### Computed density, lattice parameter a and lattice parameter b for crystals of space group I2_12_12_1

This table gathers density, lattice parameter a and lattice parameter b for 11 crystals of space group I2_12_12_1. All of them came from PET-MAD-S 1.6+D3(BJ) calculations run in UPET.

<table>
<tr><th>crystal</th><th>density (g/cm³)</th><th>a (Å)</th><th>b (Å)</th></tr>
<tr><td>InAgTeSe</td><td>5.9</td><td>6.1723</td><td>6.3823</td></tr>
<tr><td>InAgTeS</td><td>5.6</td><td>5.9542</td><td>6.3034</td></tr>
<tr><td>AlAgTeSe</td><td>5.2</td><td>6.0414</td><td>6.2704</td></tr>
<tr><td>InAgSeS</td><td>5.4</td><td>5.8117</td><td>6.1408</td></tr>
<tr><td>In4AsP3</td><td>5.0</td><td>5.9210</td><td>5.9200</td></tr>
<tr><td>ZnSnAsP</td><td>5.1</td><td>5.7180</td><td>5.7313</td></tr>
<tr><td>Ga3CuAsPTe2</td><td>5.5</td><td>5.7183</td><td>5.7192</td></tr>
<tr><td>TiSeS</td><td>3.3</td><td>5.5721</td><td>5.5504</td></tr>
<tr><td>AlGaAsP</td><td>4.0</td><td>5.5364</td><td>5.5415</td></tr>
<tr><td>Al4AsP3</td><td>2.8</td><td>5.4982</td><td>5.4985</td></tr>
<tr><td>ZnSiAsP</td><td>4.2</td><td>5.4364</td><td>5.4787</td></tr>
</table>

The highest density belonged to InAgTeSe (5.9 g/cm³), the lowest to Al4AsP3 (2.8 g/cm³). Broadly, the crystals with the larger lattice parameters b were also those with the higher densities. The tendency did not hold for AlAgTeSe and Ga3CuAsPTe2. Although AlAgTeSe had the larger lattice parameter b, 6.2704 Å against 5.7192 Å, its density was lower (5.2 g/cm³ against 5.5 g/cm³). The mean density was 5.5 g/cm³ for the 4 crystals that contain tellurium and 4.3 g/cm³ for the remainder. Whether every one of these crystals could be made was not something the calculations could answer. Some were known only on paper.